Computed density, Poisson's ratio and elastic constant C13 for crystals that contain gold

Each of the 8 crystals that contain gold below is given with its density, Poisson's ratio and elastic constant C13. These were calculated with PET-OMat-S in UPET 0.3.1.

```
crystal    structure  density (g/cm³)  Poisson's ratio  C13 (GPa)
Fe2Co3Au3       P4mm             13.1             0.35        132
Zn3Al5Au4      P-42m              8.3             0.46         81
YAl8Au4       I4/mmm              7.8             0.38         64
AuSi       NiAs type             10.1             0.46         91
AuSn2Sb        P-3m1              8.4             0.42         52
NiAuPd2         P3m1             13.0             0.38        120
AuSnTeSe         R3m              8.4             0.39         44
AgAuI2           R3m              6.5             0.41         23
```

Most pairs of crystals follow one pattern. The one with the higher density also has the higher elastic constant C13. This does not hold for AuSnTeSe and YAl8Au4. AuSnTeSe has the higher density of the two, 8.4 g/cm³ against 7.8 g/cm³. Its elastic constant C13 of 44 GPa is lower than the 64 GPa of YAl8Au4.